The 11 single layers in the following table were each treated with r2SCAN+rVV10 in VASP 6.6.1, and the table shows the calculated band gap, electron affinity and ionisation energy. Before these calculations, all structures were relaxed using PBE.

| crystal | band gap (eV) | electron affinity (eV) | ionisation energy (eV) |
|---|---|---|---|
| GeSn3O4 | 3.080 | 2.6 | 5.690 |
| V2Sn3O8 | 2.375 | 3.5 | 5.918 |
| WMoTe4 | 1.160 | 3.8 | 4.965 |
| WMoSe4 | 1.573 | 3.9 | 5.460 |
| Mo3Se4S2 | 1.613 | 4.1 | 5.724 |
| WMoS4 | 1.831 | 4.2 | 6.052 |
| MoS2 | 1.762 | 4.4 | 6.144 |
| HfSe2 | 0.967 | 5.0 | 5.931 |
| Sc3SbTe6 | 0.815 | 5.0 | 5.802 |
| Bi2S3 | 1.370 | 5.3 | 6.714 |
| WMoO4 | 1.206 | 5.6 | 6.833 |

The highest ionisation energy here is that of WMoO4, 6.833 eV, and the lowest is found for WMoTe4, 4.965 eV. On the whole, the ionisation energy is higher where the electron affinity is larger. Compare Sc3SbTe6 with WMoS4: Sc3SbTe6 has the larger electron affinity (5.0 eV against 4.2 eV) but the lower ionisation energy (5.802 eV against 6.052 eV).